For 16 films that contain oxygen I give here the electron affinity and band gap. The values come from my own calculations with LDA, run in CP2K. The structures used here had been relaxed beforehand with PBEsol, not with the method of the calculations themselves.

```
crystal	crystal structure	film	electron affinity (eV)	band gap (eV)
KLaTiO4(100)	P4/nmm	5.7 Å	2.3	2.3
NaSc2AgO4(010)	C2/m	4.8 Å	2.7	1.5
ScAlO3(11-20)	R3c	5.1 Å	3.3	3.5
ZrTiPb2O6(010)	Amm2	16.0 Å	3.5	2.3
MgSiO3(100)	C2/m	12.3 Å	3.7	4.5
MgZn3O4(010)	Cm	8.1 Å	4.6	1.6
AlInCu2O4(10-10)	P-3m1	5.3 Å	4.8	0.6
Cu2O(111)	Pn-3m	4.9 Å	4.9	0.8
Zn3CdO4(11-20)	P3m1	4.9 Å	5.0	1.3
Ag2O(111)	Pn-3m	8.1 Å	5.0	0.5
BiVO4(001)	I4_1/a	5.8 Å	5.0	2.6
CdSO4(100)	Pmn2_1	9.8 Å	5.2	2.7
AlInO3(11-20)	R3c	7.7 Å	5.2	1.7
ZnCdO2(11-20)	P3m1	8.4 Å	5.4	0.7
TiO2(100)	P4_2/mnm	6.9 Å	6.0	2.0
GaHO2(010)	Pnma	4.5 Å	6.1	2.6
```

No crystal here exceeds the band gap of MgSiO3(100), which is 4.5 eV, and none falls below that of Ag2O(111), which is 0.5 eV. In this table the band gap and the electron affinity show no clear relation.